# The minimum direct gaps of crystals that contain tungsten from calculations

We use PySCF 2.15.1 with LDA to calculate the minimum direct gaps of 9 crystals that contain tungsten. The table shows the results. Before these calculations, we relax the crystal structures with PBE+D3(BJ). The mean atomic mass does not come from the calculations. It follows directly from the chemical formula.

| crystal | mean atomic mass (u) | minimum direct gap (eV) |
|---|---|---|
| W4Te3S5 (Pm) | 107 | 0.483 |
| W2SeS3 (Pmn2_1) | 90 | 1.192 |
| W2TeSe3 (P3m1) | 122 | 1.214 |
| W2Mo2Se3S5 (Pm) | 80 | 1.238 |
| WMoSeS3 (Pm) | 76 | 1.340 |
| W2SeS3 (P2_1/m) | 90 | 1.364 |
| W2SeS3 (P-3m1) | 90 | 1.702 |
| WSe2 (R3m) | 114 | 1.711 |
| WSeS (R3m) | 98 | 1.878 |

For this set of crystals, knowing the minimum direct gap tells us little about the mean atomic mass. With a minimum direct gap of 1.192 eV for W2SeS3 (Pmn2_1) and 1.214 eV for W2TeSe3, the two crystals are almost equal in this respect, yet the mean atomic mass is 90 u for W2SeS3 (Pmn2_1) and 122 u for W2TeSe3. The minimum direct gap ranges from 0.483 eV for W4Te3S5 up to 1.878 eV for WSeS.